# Values of change in volume per atom and distance to the site's neighbours in point defects in crystals that contain tin

For 11 point defects in crystals that contain tin, the change in volume per atom and distance to the site's neighbours were calculated with r2SCAN in VASP 6.6.1 and are given below.

\begin{tabular}{lrrrr}
\hline
crystal & crystal structure & defect & change in volume (\%) & mean distance to neighbours (Å) \\
\hline
GeSnO4 & P-42\_1m & Ag-doped, cell of 24 atoms & -0.157 & 2.070 \\
Si2Sn & Cm & 8.33\% C & -4.743 & 2.108 \\
Si4Ge7Sn & P3m1 & B-doped, cell of 36 atoms & -2.400 & 2.205 \\
Hf2SnC & P6\_3/mmc & 25\% Zr & 1.171 & 2.322 \\
Si5Sn & Imm2 & 10\% Al & 2.373 & 2.449 \\
Si5Sn3 & P3m1 & 20\% Al & 2.712 & 2.533 \\
SiGeSn2 & P3m1 & 6.25\% In & -0.385 & 2.696 \\
CdSn2As2 & R-3m & 25\% Mg & -0.570 & 2.865 \\
Au5Sn & R32 & Ir-doped, cell of 24 atoms & -0.827 & 2.921 \\
SnAs & rock salt & 6.25\% Sb & 1.475 & 2.974 \\
Nb2SnC & P6\_3/mmc & 12.5\% Sb & 0.190 & 3.118 \\
\hline
\end{tabular}

No systematic dependence of the distance to the site's neighbours on the change in volume per atom is apparent. Of all entries, the change in volume per atom is largest for Si5Sn3 with 20% Al, at 2.712 %, and smallest for Si2Sn with 8.33% C, at -4.743 %.